### Formation energy, density and mean nearest-neighbour distance for a set of crystals of four elements

For 16 crystals of four elements, we calculated the formation energy, density and mean nearest-neighbour distance with PBE in VASP, and the results are collected in the table below.

| crystal | structure | formation energy (eV/atom) | density (g/cm³) | mean nearest-neighbour distance (Å) |
|---|---|---|---|---|
| Si2GeSnO8 | Cmmm | -2.02 | 5.446 | 1.840 |
| Ir2WMoO8 | Pmmm | -1.35 | 9.727 | 1.986 |
| ZrHfNb2O8 | C2/m | -2.95 | 6.464 | 2.065 |
| RbYMn2O6 | P-6m2 | -1.90 | 5.075 | 2.071 |
| ZrSnPb2O6 | P4mm | -1.95 | 8.187 | 2.164 |
| Sr2TaSnO6 | P4/mmm | -2.52 | 6.636 | 2.201 |
| Ta3WMoC5 | Imm2 | -0.32 | 13.411 | 2.210 |
| Hf2TaC2N | P-3m1 | -1.20 | 13.503 | 2.266 |
| Be3Cd3Se2S4 | P3m1 | -0.64 | 4.293 | 2.280 |
| ZnW6SiS6 | P-6 | -0.12 | 9.255 | 2.512 |
| Zn3Pb5SeS7 | P3m1 | -0.48 | 5.456 | 2.592 |
| CoCuAu2Pd2 | Pm | 0.06 | 13.301 | 2.627 |
| MnTl2CoCl6 | P-3m1 | -0.93 | 4.640 | 2.645 |
| SrZnAlSi2 | P3m1 | -0.19 | 3.471 | 2.658 |
| KTi2BiSe6 | P4/mmm | -0.71 | 5.280 | 2.694 |
| Cd2SnTe2Se | Imm2 | -0.34 | 6.633 | 2.952 |

No clear relation between density and mean nearest-neighbour distance is apparent in this table. Averaged over the 3 crystals that contain tantalum, the density is 11.183 g/cm³. The remaining ones average 6.710 g/cm³.

Some of these crystals exist only on paper, and calculations of this kind cannot tell whether all of them can be made.